Table of density of states near the Fermi level and Fermi velocity for crystals of three elements

For 9 crystals of three elements, the density of states near the Fermi level and Fermi velocity were calculated with PBEsol in GPAW and are given in the table. Relaxation of the structures was done first, with rev-vdW-DF2.

```
crystal  structure  DOS within 0.2 eV of the Fermi level (states/eV per atom)  mean Fermi velocity (×10⁵ m/s)
SiGeN2       P-6m2                                                      0.455                           5.137
CaSiN2       P-6m2                                                      0.782                           3.076
CrTeSe        P3m1                                                      0.520                           4.365
SrSiN2       P-6m2                                                      0.504                           4.841
Fe2AsCl       P4mm                                                      0.473                           3.161
CrSeS         P3m1                                                      0.574                           3.332
MnFeSe2      P-4m2                                                      0.811                           2.616
BaSiN2       P-6m2                                                      0.430                           5.716
SiPbN2       P-6m2                                                      0.594                           4.451
```

Density of states near the Fermi level ranges from 0.430 states/eV per atom for BaSiN2 to 0.811 states/eV per atom for MnFeSe2. Where the Fermi velocity is higher, the density of states near the Fermi level is mostly lower. SiPbN2 goes against this: its Fermi velocity is higher than that of Fe2AsCl (4.451 ×10⁵ m/s against 3.161 ×10⁵ m/s), yet its density of states near the Fermi level is higher (0.594 states/eV per atom against 0.473 states/eV per atom).